Results for crystals of space group Cm that contain oxygen: Poisson's ratio, mean nearest-neighbour distance and transverse speed of sound

For 8 crystals of space group Cm that contain oxygen, the table lists Poisson's ratio, mean nearest-neighbour distance and transverse speed of sound. These are calculated values, obtained with SevenNet-l3i5+D3(BJ) in SevenNet 0.13.0.

| crystal | Poisson's ratio | mean nearest-neighbour distance (Å) | transverse speed of sound (km/s) |
|---|---|---|---|
| Cs3Rb5O4 | 0.3539 | 2.77 | 1.0 |
| HfZn2SnO6 | 0.3338 | 1.97 | 2.5 |
| Y2HfTiO7 | 0.3647 | 1.95 | 2.6 |
| Sc2TaNbO8 | 0.3643 | 1.94 | 3.1 |
| ScTaNbAlO8 | 0.3530 | 1.91 | 3.3 |
| In2SiGeO7 | 0.3274 | 1.77 | 3.1 |
| ZnSiO3 | 0.3237 | 1.75 | 3.2 |
| KPTeH2O3 | 0.2340 | 1.56 | 1.9 |

In most cases a larger mean nearest-neighbour distance goes with a higher Poisson's ratio, although there are exceptions. There are exceptions, such as Cs3Rb5O4 compared with Y2HfTiO7. The mean nearest-neighbour distance is larger for Cs3Rb5O4, at 2.77 Å rather than 1.95 Å, and yet the Poisson's ratio is lower, at 0.3539 rather than 0.3647.

Likewise, HfZn2SnO6 has a mean nearest-neighbour distance of 1.97 Å and Sc2TaNbO8 one of 1.94 Å, so the mean nearest-neighbour distance of HfZn2SnO6 is larger. Even so, the Poisson's ratio of HfZn2SnO6 (0.3338) is lower than that of Sc2TaNbO8 (0.3643). Of all the crystals here, Y2HfTiO7 has the highest Poisson's ratio (0.3647) and KPTeH2O3 the lowest (0.2340). Calculations of this kind can't tell us whether all of these crystals can actually be made, and some of them exist only on paper.